For 7 crystals that contain titanium, we report the volume per atom and effective hole mass as obtained from calculations with PBE, run in VASP 6.6.1.

| crystal | structure | volume per atom (Å³) | hole mass (mₑ) |
|---|---|---|---|
| HfTiSn2O6 | Fm-3m | 13.158 | 0.38 |
| ZrTi2Pb3O9 | Cmm2 | 14.199 | 0.59 |
| CaTi2PbO6 | P4mm | 13.413 | 0.80 |
| TiZnO3 | R-3 | 10.679 | 1.47 |
| Sc2TiPbO6 | Pmn2_1 | 12.329 | 1.69 |
| Ti3SiO8 | C2/m | 9.990 | 2.31 |
| ZrTiO4 | Pmmm | 11.944 | 2.41 |

The volume per atom is largest for ZrTi2Pb3O9, with 14.199 Å³, and smallest for Ti3SiO8, with 9.990 Å³. The effective hole masses and volumes per atom in the table broadly move in opposite directions, so that a crystal with a larger effective hole mass usually has a smaller volume per atom.

Set against HfTiSn2O6, ZrTi2Pb3O9 breaks the pattern: with 0.59 mₑ its effective hole mass is larger than the 0.38 mₑ of HfTiSn2O6, but with 14.199 Å³ its volume per atom is larger than the 13.158 Å³ of HfTiSn2O6. The mean volume per atom is 13.314 Å³ among the 3 crystals that contain lead and 11.443 Å³ among the rest.